# Calculated band gaps of crystals of space group P3_221 that contain oxygen

The band gaps of 7 crystals of space group P3_221 that contain oxygen are listed below. They were computed with GPAW 26.7.0, using PBE+D3(BJ). The geometry of each crystal was relaxed beforehand, using PBEsol. The mean atomic mass in the table was not calculated. It is taken from the formula.

```
crystal  band gap (eV)  mean atomic mass (u)
SiO2              5.89                    20
AlPO4             5.80                    20
AlNO4             5.50                    17
AlAsO4            4.02                    28
AlSbO4            2.77                    35
SnO2              1.83                    50
AlBiO4            1.31                    50
```

The table shows an inverse link. A larger band gap mostly comes with a lower mean atomic mass. Compare SiO2 with AlNO4. The band gap is larger for SiO2 (5.89 eV) than for AlNO4 (5.50 eV). Still, the mean atomic mass of SiO2 is higher, at 20 u against 17 u.

PBE+D3(BJ) usually gives band gaps that are smaller than measured.